### Lattice parameter a, minimum direct gap and density of crystals of space group P4/mmm that contain tellurium

We report the lattice parameter a, minimum direct gap and density of 11 crystals of space group P4/mmm that contain tellurium. The values were obtained from PBE calculations in VASP 6.6.1. With PBE, calculated volumes usually exceed measured ones slightly. The densities are correspondingly slightly too low.

| crystal | a (Å) | minimum direct gap (eV) | density (g/cm³) |
|---|---|---|---|
| Mg6TeSe2S3 | 3.878 | 1.807 | 3.6 |
| Mg2TeS | 4.004 | 1.223 | 3.8 |
| CaTiTeO2 | 4.035 | 0.842 | 4.5 |
| Mg4Te2SeS | 4.038 | 1.053 | 4.1 |
| Pb6TeSe2S3 | 4.395 | 0.217 | 7.6 |
| Pb2TeSe | 4.532 | 0.240 | 7.8 |
| GePb3Te4 | 4.559 | 0.641 | 7.5 |
| CaPbTe2 | 4.594 | 1.090 | 6.1 |
| SnPb3Te4 | 4.614 | 0.431 | 7.5 |
| SrLi4Te2Br2 | 4.695 | 2.401 | 3.3 |
| Ba3ZnP2Te | 4.809 | 0.677 | 4.3 |

Crystals with a higher density tend to have a smaller minimum direct gap. A departure from this pattern appears for CaPbTe2 and Ba3ZnP2Te. The density is higher for CaPbTe2 (6.1 g/cm³) than for Ba3ZnP2Te (4.3 g/cm³), yet the minimum direct gap is larger for CaPbTe2 (1.090 eV) than for Ba3ZnP2Te (0.677 eV). The 5 crystals that contain lead have a mean minimum direct gap of 0.524 eV, compared with 1.334 eV for the others. Of all crystals listed, SrLi4Te2Br2 has the largest minimum direct gap (2.401 eV), while Pb6TeSe2S3 has the smallest minimum direct gap (0.217 eV).